We calculate the maximum shift of a host atom, outward shift of the neighbours and defect formation energy of 9 sulfur vacancies with SevenNet-l3i5 in SevenNet and collect the values in the table below.

```
crystal	crystal structure	defect	max. shift of a host atom (Å)	mean outward shift of neighbours (Å)	defect formation energy (eV)
Zn6SeS5	P3m1	S vacancy (site 3 of 5), cell of 35 atoms	1.034	-0.020	3.726
AlInCdS4	–	S vacancy (next to 3 Cd and 1 In), sheet, cell of 27 atoms	0.947	-0.199	0.935
MgZn3HgS5	R3m	S vacancy (next to 4 Zn), cell of 29 atoms	0.919	-0.167	3.732
Zn4TeSeS2	R3m	S vacancy (site 2 of 2), cell of 31 atoms	0.873	-0.015	3.584
GaCuSeS	Cc	S vacancy, +0.75% biaxial strain in the (001) plane, cell of 31 atoms	0.650	0.037	2.506
ZnS	I-4m2	S vacancy, −1.2% biaxial strain in the (001) plane, cell of 31 atoms	0.325	0.325	3.794
GaS	–	S vacancy, sheet, cell of 35 atoms	0.287	0.285	0.803
Mo3Te2S4	–	S vacancy (site 1 of 4), sheet, cell of 26 atoms	0.125	0.054	2.002
Zr2SN2	P6_3/mmc	S vacancy, cell of 39 atoms	0.085	0.010	3.318
```

Of all entries, the S vacancy in Zn6SeS5 reaches the largest maximum shift of a host atom (1.034 Å), while the S vacancy in Zr2SN2 stays at the smallest (0.085 Å). Crystals with a larger maximum shift of a host atom mostly have a smaller outward shift of the neighbours. The S vacancy in ZnS breaks the pattern relative to the S vacancy in Zr2SN2. Its maximum shift of a host atom is larger (0.325 Å against 0.085 Å), and still its outward shift of the neighbours is larger (0.325 Å against 0.010 Å). Crystals that contain selenium (3 of them) reach a mean maximum shift of a host atom of 0.852 Å, against 0.448 Å for the rest.